### Band gaps for crystals that contain zinc

Calculated band gaps for 11 crystals that contain zinc are given in the table. The calculations used WC as implemented in ABINIT 10.8.3. The crystal structures had been relaxed with PBE before these calculations. For clarity, the mean atomic mass is derived from the formula and is not a calculated result.

<table>
<tr><th>crystal</th><th>band gap (eV)</th><th>mean atomic mass (u)</th></tr>
<tr><td>ZnNi (P4/mmm)</td><td>0.000</td><td>62.0</td></tr>
<tr><td>ZnSnN2 (R3m)</td><td>0.000</td><td>53.0</td></tr>
<tr><td>ZnCdO2 (P3m1)</td><td>0.000</td><td>52.4</td></tr>
<tr><td>ZnHgSeS (Pmm2)</td><td>0.000</td><td>94.3</td></tr>
<tr><td>ZnHgTeSe (R3m)</td><td>0.000</td><td>118.1</td></tr>
<tr><td>ZnCdSeS (Pmm2)</td><td>0.718</td><td>72.2</td></tr>
<tr><td>MgZnIn4O8 (F-43m)</td><td>1.390</td><td>48.4</td></tr>
<tr><td>CaZnO2 (P3m1)</td><td>1.485</td><td>34.4</td></tr>
<tr><td>MgZnO2 (R3m)</td><td>1.581</td><td>30.4</td></tr>
<tr><td>ZnS (P6_3mc)</td><td>1.854</td><td>48.7</td></tr>
<tr><td>MgZnGa4O8 (F-43m)</td><td>2.579</td><td>35.5</td></tr>
</table>

A mean band gap of 1.850 eV is found for the 3 crystals that contain magnesium, compared with 0.507 eV for the remainder. There is a general tendency for the mean atomic mass to be lower in crystals whose band gap is larger, with some departures. Compare ZnCdSeS with ZnCdO2. The band gap is 0.718 eV for ZnCdSeS and 0.000 eV for ZnCdO2, so it is larger for ZnCdSeS, yet the mean atomic mass of ZnCdSeS, 72.2 u, is higher than the 52.4 u of ZnCdO2. ZnS and CaZnO2 form a further exception: ZnS has the larger band gap (1.854 eV against 1.485 eV), yet its mean atomic mass of 48.7 u is higher than the 34.4 u of CaZnO2.

Band gaps calculated with WC are usually smaller than measured ones. Some of the crystals considered exist only on paper, and calculations of this type do not indicate which of them can be made.